# Table of shear modulus, Poisson's ratio, Debye temperature and linear thermal expansion coefficient at 300 K for crystals of two elements

Calculations with PET-OMAD-S in UPET were carried out for 10 crystals of two elements, and the resulting shear modulus, Poisson's ratio, Debye temperature and linear thermal expansion coefficient at 300 K are collected in the table.

```
crystal             shear modulus (GPa)  Poisson's ratio  elastic Debye temperature (K)  linear thermal expansion at 300 K (×10⁻⁶/K)
NiCu2 (fluorite)                    5.1           0.4811                         116.86                                         6.17
CuI (zinc blende)                  15.2           0.3588                         179.39                                        13.14
V3W (Fm-3m)                        30.8           0.4254                         245.21                                         7.69
BeAu (CsCl type)                   47.7           0.3591                         269.95                                        17.81
CaSi2 (P4_332)                     13.1           0.4058                         277.72                                        10.67
Cu3Pt (Cu3Au type)                 59.8           0.3539                         310.91                                        13.62
AgIr3 (Cu3Au type)                113.7           0.3174                         329.57                                         9.42
Al3Cu (Cmmm)                       39.4           0.3107                         422.08                                        22.65
Ni4Mo (I4/m)                       93.0           0.3220                         459.30                                         9.41
V3Si (Pm-3n)                       86.1           0.3018                         542.59                                         8.45
```

Of all entries, V3Si has the highest Debye temperature, at 542.59 K, while NiCu2 has the lowest Debye temperature, at 116.86 K. Where a crystal has a higher Poisson's ratio than another, its Debye temperature is in most cases lower. A counterexample is given by CaSi2 and CuI. Although CaSi2 has the higher Poisson's ratio (0.4058 against 0.3588), a higher Debye temperature is obtained for it (277.72 K against 179.39 K).